**Survey of change in volume per atom and substitution energy across gallium-doped crystals that contain sulfur**

The following 14 gallium-doped crystals that contain sulfur were calculated with MACE-MPA-0. The program was MACE. The table shows their change in volume per atom and substitution energy.

```json
[
  {"crystal": "MgHg2Te2S", "crystal structure": "P3m1", "defect": "Ga-doped, cell of 24 atoms", "change in volume (%)": -0.173, "substitution energy (eV)": 1.107},
  {"crystal": "Pb5Se4S", "crystal structure": "R-3m", "defect": "Ga-doped, cell of 30 atoms", "change in volume (%)": -1.720, "substitution energy (eV)": 0.700},
  {"crystal": "CdZnS2", "crystal structure": "R3m", "defect": "Ga-doped, cell of 32 atoms", "change in volume (%)": 0.501, "substitution energy (eV)": 0.677},
  {"crystal": "Zn4SeS3", "crystal structure": "P-43m", "defect": "Ga-doped, cell of 32 atoms", "change in volume (%)": -0.426, "substitution energy (eV)": 0.557},
  {"crystal": "Mg2Cd2Te3S", "crystal structure": "Pmm2", "defect": "Ga-doped, cell of 32 atoms", "change in volume (%)": -1.601, "substitution energy (eV)": 0.534},
  {"crystal": "ZnS", "crystal structure": "P6_3mc", "defect": "Ga-doped, cell of 32 atoms", "change in volume (%)": -0.386, "substitution energy (eV)": 0.451},
  {"crystal": "Zn3Hg3Te2Se3S", "crystal structure": "P31m", "defect": "Ga-doped, cell of 36 atoms", "change in volume (%)": 0.562, "substitution energy (eV)": 0.416},
  {"crystal": "Cd4TeS3", "crystal structure": "R-3m", "defect": "Ga-doped, cell of 32 atoms", "change in volume (%)": -0.275, "substitution energy (eV)": 0.363},
  {"crystal": "Rb4Ni3Pd3S8", "crystal structure": "C2", "defect": "Ga-doped, cell of 36 atoms", "change in volume (%)": 1.517, "substitution energy (eV)": 0.323},
  {"crystal": "MnS", "crystal structure": "R-3m", "defect": "Ga-doped, cell of 28 atoms", "change in volume (%)": 1.758, "substitution energy (eV)": 0.283},
  {"crystal": "Zn3Cd3Se2S4", "crystal structure": "P3m1", "defect": "Ga-doped, cell of 36 atoms", "change in volume (%)": -0.764, "substitution energy (eV)": 0.107},
  {"crystal": "Cu2ZnSnS4", "crystal structure": "I-4", "defect": "Ga-doped, cell of 40 atoms", "change in volume (%)": 1.127, "substitution energy (eV)": 0.094},
  {"crystal": "ZnCdSeS", "crystal structure": "P3m1", "defect": "Ga-doped, cell of 32 atoms", "change in volume (%)": -1.771, "substitution energy (eV)": 0.082},
  {"crystal": "Cr2HgS4", "crystal structure": "spinel", "defect": "Ga-doped, cell of 28 atoms", "change in volume (%)": -1.319, "substitution energy (eV)": -0.844}
]
```

For these crystals, the substitution energy and the change in volume per atom appear to be unrelated. Of all entries, Ga-doped MgHg2Te2S has the highest substitution energy (1.107 eV). At the other end stands Ga-doped Cr2HgS4, with -0.844 eV.

The defect energies are for neutral defects. Atoms are taken to be exchanged with the pure elements.